Calculated density, net spin moment per atom and volume per atom of crystals of four elements

Using SIESTA at the LDA+U level, we obtain the density, net spin moment per atom and volume per atom for 8 crystals of four elements. The table below summarizes them.

```
crystal	density (g/cm³)	net moment per atom (μB)	volume per atom (Å³)
TiMn2SnO6 (R3)	5.579	0.000	11.1
HfMn2SnO6 (R3)	7.183	0.000	11.6
ZrMn2SnO6 (R3)	5.874	0.000	11.8
MgV2ZnF10 (C2)	3.772	0.286	12.0
TiNiBr2O2 (Pmm2)	4.846	0.333	17.0
CaMnC2O6 (R-3)	3.361	0.500	10.6
CrAlCl2O2 (Pmm2)	3.435	0.500	14.7
VCrCl2O2 (Pmm2)	3.656	0.833	15.6
```

On the whole, the net spin moment per atom falls as the density rises, although the trend admits exceptions. Compare VCrCl2O2 with CaMnC2O6. The density of VCrCl2O2 is higher (3.656 g/cm³ against 3.361 g/cm³), while its net spin moment per atom is larger (0.833 μB against 0.500 μB). A mean net spin moment per atom of 0.000 μB characterizes the 3 crystals that contain tin, compared with 0.490 μB for the others.